Debye temperature, density and formation energy of crystals that contain oxygen

Listed below are 9 crystals that contain oxygen together with their Debye temperature, density and formation energy. All values were obtained from r2SCAN calculations performed in the unnamed code.

```
crystal            elastic Debye temperature (K)  density (g/cm³)  formation energy (eV/atom)
TiO2 (rutile)                             806.69              4.2                     −3.3176
Ca2AlRuO6 (Fm-3m)                         726.83              4.7                     −2.5595
ScAl2InO6 (R3)                            704.45              5.2                     −3.0251
AlGa3O6 (R3)                              698.37              5.9                     −2.3749
YScGa2O6 (R3)                             561.91              5.5                     −2.8798
Fe3O4 (Fd-3m)                             527.31              5.1                     −1.5357
SrNb2PbO6 (Fm-3m)                         414.36              7.2                     −2.6349
Mg2Zn3CdO6 (R3)                           404.18              5.0                     −1.9563
Sr2LiRuO6 (I4/m)                          393.16              5.3                     −2.0764
```

TiO2 shows the highest Debye temperature in the set, 806.69 K, while Sr2LiRuO6 shows the lowest, 393.16 K. Crystals with a higher formation energy tend to have a lower Debye temperature, although the relation is not strict. Ca2AlRuO6 and YScGa2O6 run against the tendency: with a formation energy of −2.5595 eV/atom against −2.8798 eV/atom, Ca2AlRuO6 has the higher formation energy, whereas its Debye temperature, 726.83 K against 561.91 K, is higher. For the 3 crystals that contain aluminium, the Debye temperature averages 709.88 K. The other crystals average 517.93 K.

The data set includes crystals that exist only on paper. Whether each of them can be made is not something these calculations reveal.